**Point defects in crystals that contain titanium, computed change in volume per atom and distance to the site's neighbours**

This table holds change in volume per atom and distance to the site's neighbours for 7 point defects in crystals that contain titanium, all calculated in tblite 0.8.0 at the GFN1-xTB level.

```
crystal  crystal structure                      defect  change in volume (%)  mean distance to neighbours (Å)
Ti3CN2               P-3m1                     12.5% B                  1.52                             2.15
TiC              rock salt  Mo-doped, cell of 32 atoms                  0.14                             2.16
Ti4GeC3              P-43m  Sb-doped, cell of 32 atoms                 −1.03                             2.61
Ti8CN3               P-4m2   S-doped, cell of 24 atoms                  4.55                             2.32
Ti                     hcp  Hf-doped, cell of 36 atoms                  0.81                             3.00
Ti2CN                 Pmmm                    4.17% Zr                 −0.04                             2.15
HfTi7N8               C2/m                     12.5% O                  0.67                             2.15
```

Mean distance to the site's neighbours: 2.19 Å for the 4 crystals that contain nitrogen, 2.59 Å for the rest. In this set, distance to the site's neighbours does not follow change in volume per atom in any clear way.